## Results for crystals that contain iodine: bulk modulus and elastic constant C11

The table lists bulk modulus and elastic constant C11 for 9 crystals that contain iodine, calculated with PET-MAD-S 1.6 in UPET. The atomic mass column needs no calculation. Each value derives from the formula.

\begin{tabular}{lrrrr}
\hline
crystal & structure & mean atomic mass (u) & bulk modulus (GPa) & C11 (GPa) \\
\hline
LiNiIO6 & P312 & 32.06 & 74.49 & 251.7 \\
Na3LiI4 & R-3m & 72.94 & 19.26 & 32.9 \\
Zn2AsI & P3m1 & 83.15 & 29.85 & 84.0 \\
NaAgIBr & R3m & 84.42 & 27.02 & 40.4 \\
CuAg3I4 & P-43m & 111.84 & 31.31 & 35.9 \\
Cs3RbI2Br2 & R-3m & 112.23 & 9.78 & 16.4 \\
InI & CsCl type & 120.86 & 18.86 & 33.0 \\
BaI2 & fluorite & 130.38 & 21.34 & 38.7 \\
TlI & rock salt & 165.64 & 15.38 & 38.4 \\
\hline
\end{tabular}

As a rule, where the elastic constant C11 is higher, the bulk modulus is higher too. Compare NaAgIBr with CuAg3I4: the elastic constant C11 of NaAgIBr is higher at 40.4 GPa (against 35.9 GPa), but its bulk modulus of 27.02 GPa is lower than the 31.31 GPa of CuAg3I4. The elastic constant C11 is highest for LiNiIO6, at 251.7 GPa, and lowest for Cs3RbI2Br2, at 16.4 GPa.

Not every crystal here is known to be makeable. Calculations of this kind cannot settle that, and some of the structures exist only on paper.